Using UPET 0.3.1, I obtained the formation energy and volume per atom of 9 crystals that contain strontium at the PET-OMAD-S level. These calculated values are listed in the table. Unlike the other columns, the mean atomic mass is not a result of the calculations but is fixed by the formula.

| crystal | formation energy (eV/atom) | volume per atom (Å³) | mean atomic mass (u) |
|---|---|---|---|
| SrAu5 (P6/mmm) | −0.43 | 20.630 | 179 |
| SrIn2 (P6/mmm) | −0.44 | 28.916 | 106 |
| Sr3Ca3Au2Hg2 (Amm2) | −0.56 | 30.326 | 118 |
| SrMgTe4 (P2_1/c) | −0.79 | 33.054 | 104 |
| SrCaPd4P4 (Cmmm) | −0.91 | 16.723 | 68 |
| SrMg3Se4 (Pm-3m) | −1.34 | 23.203 | 60 |
| SrCaNCl (R3m) | −1.60 | 20.314 | 44 |
| Cs3Sr2PbCl9 (P-3m1) | −2.06 | 35.499 | 73 |
| Ba3SrCl8 (Pm-3m) | −2.59 | 30.657 | 65 |

In this set, the formation energy is highest for SrAu5 and lowest for Ba3SrCl8, at −0.43 eV/atom and −2.59 eV/atom respectively. The mean atomic mass and the formation energy broadly go together in this table. A higher mean atomic mass usually comes with a higher formation energy. I find a departure from this tendency in Cs3Sr2PbCl9 and SrMg3Se4. The mean atomic mass is 73 u for Cs3Sr2PbCl9 and 60 u for SrMg3Se4, so it is higher for Cs3Sr2PbCl9, yet the formation energy of Cs3Sr2PbCl9, −2.06 eV/atom, is lower than the −1.34 eV/atom of SrMg3Se4.